Below are density of states near the Fermi level and mean nearest-neighbour distance for 13 crystals that contain niobium. All numbers come from our own PBEsol calculations in VASP.

| crystal | DOS within 0.2 eV of the Fermi level (states/eV per atom) | mean nearest-neighbour distance (Å) |
|---|---|---|
| NbSi4Ge2C3 (P3m1) | 0.39 | 2.082 |
| HfNb2NiSi4 (Pm) | 0.39 | 2.421 |
| Ta2NbMoC2 (P3m1) | 0.34 | 2.153 |
| Nb3W4 (C2/m) | 0.49 | 2.756 |
| Nb6AlPt (Pm-3) | 1.39 | 2.621 |
| Hf2TiNbSi4 (Pmmm) | 0.52 | 2.620 |
| HfTa2Nb2N5 (I4/mmm) | 0.36 | 2.183 |
| NbAl (WC type) | 0.69 | 2.851 |
| BaSrHfNbO6 (F-43m) | 0.21 | 2.198 |
| ZrNb3Si4 (Pmm2) | 0.48 | 2.604 |
| TaNb4C5 (Amm2) | 0.82 | 2.255 |
| BaNb3O6 (R3m) | 0.34 | 2.117 |
| Nb6PtRh (P4/mmm) | 0.97 | 2.733 |

The density of states near the Fermi level is highest for Nb6AlPt (1.39 states/eV per atom) and lowest for BaSrHfNbO6 (0.21 states/eV per atom). We see a general tendency for a higher density of states near the Fermi level to go with a larger mean nearest-neighbour distance.

Compare NbSi4Ge2C3 with BaSrHfNbO6: the density of states near the Fermi level of NbSi4Ge2C3 is higher (0.39 states/eV per atom against 0.21 states/eV per atom), and still its mean nearest-neighbour distance is smaller, at 2.082 Å against 2.198 Å. The comparison of Nb6AlPt with NbAl yields a further exception. Here Nb6AlPt shows the higher density of states near the Fermi level, 1.39 states/eV per atom against 0.69 states/eV per atom for NbAl, and still its mean nearest-neighbour distance is smaller, namely 2.621 Å rather than 2.851 Å.